**Calculated formation energy, Debye temperature and shear modulus of crystals of space group P4/mmm**

Listed below are the formation energy, Debye temperature and shear modulus of 19 crystals of space group P4/mmm, as obtained from calculations at the PBEsol level with VASP 6.6.1.

| crystal | formation energy (eV/atom) | elastic Debye temperature (K) | shear modulus (GPa) |
|---|---|---|---|
| Rb2PdBr4 | −1.303 | 129 | 6.53 |
| CsSnI2Cl | −1.223 | 140 | 9.12 |
| CaSnPb2 | −0.395 | 169 | 20.25 |
| Cs2CuSbF6 | −2.197 | 206 | 13.38 |
| ZnAg | −0.060 | 216 | 23.76 |
| Y2GaAg | −0.501 | 270 | 34.41 |
| Hf2AlCu | −0.249 | 293 | 56.00 |
| TaNbNi2 | −0.169 | 300 | 53.66 |
| NaPbO2 | −1.227 | 368 | 56.19 |
| CoNi2Pt3 | −0.091 | 371 | 111.74 |
| PdIr | 0.172 | 379 | 133.10 |
| SrCa2AsN | −1.071 | 422 | 49.86 |
| TaWGe4 | −0.154 | 453 | 138.96 |
| TiRu6Mo | −0.091 | 496 | 145.03 |
| Al2RhMo | −0.498 | 501 | 99.08 |
| V2MnCo | −0.200 | 508 | 91.66 |
| TaCo6W | −0.196 | 517 | 161.99 |
| Sc3GaN4 | −1.571 | 816 | 150.43 |
| Ca2TiSiO6 | −3.091 | 864 | 132.00 |

Crystals with a higher shear modulus tend to have a higher Debye temperature as well, although the trend is not without exceptions. An exception is PdIr. Its shear modulus (133.10 GPa) is higher than that of V2MnCo (91.66 GPa), yet its Debye temperature, 379 K, is lower than the 508 K of V2MnCo. The mean shear modulus is 121.80 GPa for the 3 entries that contain cobalt and 70.11 GPa for all other entries.